Table of elastic constant C44, elastic constant C11 and Debye temperature for crystals that contain barium

The table lists the elastic constant C44, elastic constant C11 and Debye temperature of 16 crystals that contain barium, as calculated with PET-OMat-S in UPET.

```
crystal,C44 (GPa),C11 (GPa),elastic Debye temperature (K)
BaSnO3 (cubic perovskite),88.3,247.9,480.1
Ba2LuNbO6 (Fm-3m),77.4,273.0,467.4
BaZrO3 (cubic perovskite),84.8,284.5,518.8
Ba2CaN2 (I4/mmm),17.3,63.6,231.6
BaSrZr2O6 (Fm-3m),79.9,296.1,539.9
BaFe2AsP (I4mm),39.8,143.0,331.9
K3BaSe2I (P4/mmm),3.3,40.9,154.2
BaLi2Se2 (I4/mmm),16.2,82.0,252.5
Ba2Zr2Ge3O12 (R-3),48.8,218.6,384.7
Ba2ZrTe4 (I4/mmm),9.1,65.3,152.3
BaSn2 (P-3m1),23.8,59.0,169.5
Ba2TaSbO6 (P4/mmm),47.7,253.4,387.5
BaNbO3 (cubic perovskite),72.0,301.1,492.7
BaHfPCl (R3m),19.4,69.4,199.1
Ba2MgS3 (P-3m1),30.8,65.0,244.5
Ba2TaAlO6 (Fm-3m),123.8,236.3,490.8
```

In general, the Debye temperature is higher where the elastic constant C11 is higher. One exception is given by Ba2LuNbO6 and Ba2TaAlO6, with values of elastic constant C11 of 273.0 GPa and 236.3 GPa and values of Debye temperature of 467.4 K and 490.8 K. Here the crystal with the higher elastic constant C11, Ba2LuNbO6, has the lower Debye temperature. At the top of the range in Debye temperature stands BaSrZr2O6 with 539.9 K. At the bottom stands Ba2ZrTe4 with 152.3 K.